# Calculated band gaps for crystals of space group Cmcm that contain chlorine

This table covers 7 crystals of space group Cmcm that contain chlorine. Its columns give the band gaps. The numbers come from HSE06@PBE calculations run in GPAW 26.7.0. All structures had been relaxed in advance. That relaxation used rev-vdW-DF2, a different method. The column with the mean atomic mass needs no calculation. You can get it from the formula alone.

| crystal | band gap (eV) | mean atomic mass (u) |
|---|---|---|
| InCl | 1.6 | 75.1 |
| AgCl | 1.8 | 71.7 |
| AgBiSeCl2 | 2.2 | 93.3 |
| AgBiSCl2 | 2.2 | 84.0 |
| AgBiTeCl2 | 2.5 | 103.1 |
| AgBiCl2O | 2.6 | 80.7 |
| TlCl | 3.0 | 119.9 |

Which crystal has the largest band gap? The answer is TlCl, with 3.0 eV. The smallest band gap is found for InCl, with 1.6 eV. Now compare the band gap with the mean atomic mass. Crystals with a larger band gap mostly have a higher mean atomic mass as well. This is a tendency, not a strict rule. Be careful with this trend. For AgBiCl2O, the band gap is 2.6 eV and the mean atomic mass is 80.7 u. For AgBiSeCl2, the band gap is 2.2 eV and the mean atomic mass is 93.3 u. Here the larger band gap comes with a mean atomic mass that is lower.